**Mean nearest-neighbour distance and formation energy for a set of crystals that contain titanium**

The table below lists the mean nearest-neighbour distance and formation energy of 9 crystals that contain titanium, as calculated with SCAN in VASP.

\begin{tabular}{lrrr}
\hline
crystal & structure & mean nearest-neighbour distance (Å) & formation energy (eV/atom) \\
\hline
TiTaCo6 & P4/mmm & 2.50 & -0.14 \\
Ti2Al6Mo & C222 & 2.65 & -0.18 \\
TiPdGe & P4/nmm & 2.58 & -0.52 \\
Ti8SeC2S & C222 & 2.16 & -0.57 \\
Ti4AlInC2 & P-6m2 & 2.32 & -0.83 \\
TiC & rock salt & 2.16 & -1.03 \\
SrTi2SnO6 & P4/mmm & 2.11 & -2.97 \\
TiSiO4 & Pmn2\_1 & 1.82 & -3.12 \\
SrTiO3 & cubic perovskite & 2.11 & -3.53 \\
\hline
\end{tabular}

Of all entries, the formation energy is highest for TiTaCo6 and lowest for SrTiO3, the values being -0.14 eV/atom and -3.53 eV/atom respectively. The mean nearest-neighbour distance and the formation energy tend to increase together: where the mean nearest-neighbour distance is larger, the formation energy is mostly higher too.

Ti2Al6Mo and TiTaCo6 illustrate that the relation is not strict: Ti2Al6Mo has the larger mean nearest-neighbour distance of the two (2.65 Å against 2.50 Å), yet the lower formation energy (-0.18 eV/atom against -0.14 eV/atom). Averaged over the 3 crystals that contain oxygen, the formation energy is -3.21 eV/atom. For the others it is -0.55 eV/atom.